Calculations with PET-MAD-S 1.6 in UPET gave the formation energy and mean nearest-neighbour distance shown here. The set covers 11 crystals that contain titanium. Mean atomic mass comes from the formula, not from the calculations.

| crystal | structure | formation energy (eV/atom) | mean nearest-neighbour distance (Å) | mean atomic mass (u) |
|---|---|---|---|---|
| Hf3TiMo2N6 | P-62m | -1.401 | 2.182 | 71.6 |
| Ti2NbN3 | P-3m1 | -1.711 | 2.129 | 38.4 |
| Ti2Ga | P6_3/mmc | -0.465 | 2.644 | 55.2 |
| HfTiSi | P6_3/mmc | -0.552 | 2.683 | 84.8 |
| ZrHfTi2N2 | P2_1 | -1.400 | 2.141 | 65.6 |
| TiGe2 | Fddd | -0.404 | 2.600 | 64.4 |
| TiCu | R-3m | 0.118 | 2.700 | 55.7 |
| TiW3 | Ama2 | 0.003 | 2.598 | 149.8 |
| Ti4CN3 | C2/m | -1.792 | 2.115 | 30.7 |
| TiSiGe | F222 | -0.439 | 2.571 | 49.5 |
| Ti7Nb2 | P-6m2 | 0.042 | 2.719 | 57.9 |

A larger mean nearest-neighbour distance usually goes with a higher formation energy in this table. Compare HfTiSi and TiW3. HfTiSi has the larger mean nearest-neighbour distance, 2.683 Å against 2.598 Å. Its formation energy, -0.552 eV/atom, is still lower than the 0.003 eV/atom of TiW3. The mean nearest-neighbour distance is largest for Ti7Nb2 and smallest for Ti4CN3. The two values are 2.719 Å and 2.115 Å.